Table of computed formation energy and lattice parameter a for crystals of the NiAs type

The following table presents the formation energy and lattice parameter a of 10 crystals of the NiAs type, as calculated with PBEsol using VASP.

```
crystal  formation energy (eV/atom)   a (Å)
InI                         -0.5286  4.6332
LiBi                        -0.2072  4.4164
LuTe                        -1.1902  3.9996
GaBi                         0.1131  3.9781
BiSe                        -0.1611  3.8461
LuSe                        -1.6362  3.7461
LuS                         -1.9066  3.6245
CoSe                        -0.2188  3.5542
SnC                          1.3816  3.3259
FeO                         -0.9009  2.8240
```

Within this table, the formation energy and the lattice parameter a show no clear relation to each other. Descending one group of the periodic table in a single element gives the series LuS 3.6245 Å, LuSe 3.7461 Å, LuTe 3.9996 Å, along which the lattice parameter a increases throughout. The largest lattice parameter a in the table belongs to InI, with 4.6332 Å. The smallest lattice parameter a is that of FeO, with 2.8240 Å.